### Data set of crystals that contain nitrogen: densities of states near the Fermi level

The densities of states near the Fermi level listed here for 16 crystals that contain nitrogen are calculated values. We obtained them with PBE in Quantum ESPRESSO. The crystal structures were relaxed beforehand with a different method, PBEsol. Keep in mind that the mean atomic mass is fixed by the formula alone and is not a calculated result.

| crystal | structure | mean atomic mass (u) | DOS within 0.2 eV of the Fermi level (states/eV per atom) |
|---|---|---|---|
| ZrTiVN3 | I4mm | 38.68 | 0.55 |
| HfW4CN4 | R3m | 98.19 | 0.53 |
| WMoN2 | P-6m2 | 76.95 | 0.53 |
| TiNb2N3 | I4/mmm | 45.95 | 0.46 |
| Zr2Hf2CN2 | R3m | 82.78 | 0.41 |
| Hf4TiN5 | C2/m | 83.19 | 0.35 |
| HfMo2Si2N5 | R3m | 49.66 | 0.34 |
| Ti2CN | R-3m | 30.44 | 0.32 |
| TaWCN | R3m | 97.70 | 0.31 |
| Zr4CN3 | Pm-3m | 52.37 | 0.30 |
| Hf2NbCN2 | I4mm | 81.65 | 0.29 |
| Zr2Hf2NbN5 | Cm | 70.24 | 0.27 |
| ZrAlN2 | P-3m1 | 36.55 | 0.24 |
| HfSi3CN3 | P4mm | 39.60 | 0.24 |
| AlWN2 | P-3m1 | 59.71 | 0.23 |
| TaN | P-62m | 97.48 | 0.09 |

Of the crystals listed, ZrTiVN3 has the highest density of states near the Fermi level (0.55 states/eV per atom) and TaN the lowest (0.09 states/eV per atom). Knowing the density of states near the Fermi level of a crystal in this table tells you little about its mean atomic mass. Calculations of this kind do not tell us whether all of these crystals can actually be made. Some of them exist only on paper.